**Table of density and volume per atom for crystals of space group Pm that contain sulfur**

This table holds calculated density and volume per atom for 15 crystals of space group Pm that contain sulfur. The method is MACE-MPA-0+D3(BJ), the program MACE. The mean atomic mass is not a calculated result but follows from the formula. The calculations do not settle whether these crystals can be made, and some of them have never existed outside paper.

```
crystal        mean atomic mass (u)  density (g/cm³)  volume per atom (Å³)
W4Se5S3                         102              8.6                19.761
W3MoTe3SeS4                     103              8.4                20.376
W2SeS3                           90              8.2                18.284
HfPtSe3S                        107              8.2                21.702
W3MoSe4S4                        91              7.9                19.146
HfSeS                            97              7.1                22.672
PtSnSe2S2                        89              6.8                21.800
Bi2Sb2TeSe3S2                   109              6.6                27.620
Sn2Se3S                          84              5.7                24.803
Cd8TeSe3S4                       87              5.2                27.734
ZnCd4HgS6                        76              5.2                24.347
TiSn3Se3S5                       67              5.0                22.183
MgCd3TeSe2S                      85              4.9                28.854
Zn5HgS6                          60              4.9                20.478
AlGa3In4Se4S4                    71              4.6                25.901
```

The highest density in the table belongs to W4Se5S3, 8.6 g/cm³, the lowest to AlGa3In4Se4S4, 4.6 g/cm³. Crystals with a higher density mostly have a higher mean atomic mass as well.

W2SeS3 and Bi2Sb2TeSe3S2 run against this: W2SeS3 has the higher density (8.2 g/cm³ against 6.6 g/cm³), yet its mean atomic mass is lower (90 u against 109 u). The lower density of Bi2Sb2TeSe3S2 compared with W2SeS3 comes from its volume per atom, 27.620 Å³ against 18.284 Å³. This more than offsets its heavier atoms. The 4 crystals that contain tungsten have a mean density of 8.3 g/cm³, the others one of 5.8 g/cm³.